This entry lists 11 crystals with the wurtzite structure together with their minimum direct gaps, which I obtained from LDA (VWN) calculations in FLEUR MaX-R8.1. The crystal structures were relaxed beforehand with r2SCAN, not with the method used here. Unlike the other columns, the mean atomic mass needs no calculation, since the formula fixes it.

```
crystal  minimum direct gap (eV)  mean atomic mass (u)
BeO                          7.6                  12.5
AlN                          4.3                  20.5
AlP                          2.3                  29.0
ZnO                          0.7                  40.7
GaN                          1.9                  41.9
GeC                          2.9                  42.3
ZnSe                         1.1                  72.2
CdS                          0.9                  72.2
MgTe                         2.2                  76.0
CdSe                         0.3                  95.7
CdTe                         0.4                 120.0
```

I see the minimum direct gap and the mean atomic mass moving in opposite directions in most cases: a crystal with a larger minimum direct gap usually has a lower mean atomic mass. MgTe does not fit this: its minimum direct gap is larger than that of ZnO (2.2 eV against 0.7 eV), yet its mean atomic mass is higher (76.0 u against 40.7 u).

The 3 crystals that contain cadmium have a mean minimum direct gap of 0.5 eV, the others one of 2.9 eV. The minimum direct gap ranges from 0.3 eV for CdSe to 7.6 eV for BeO. The minimum direct gap along CdS 0.9 eV, CdSe 0.3 eV, CdTe 0.4 eV goes up at some steps and down at others.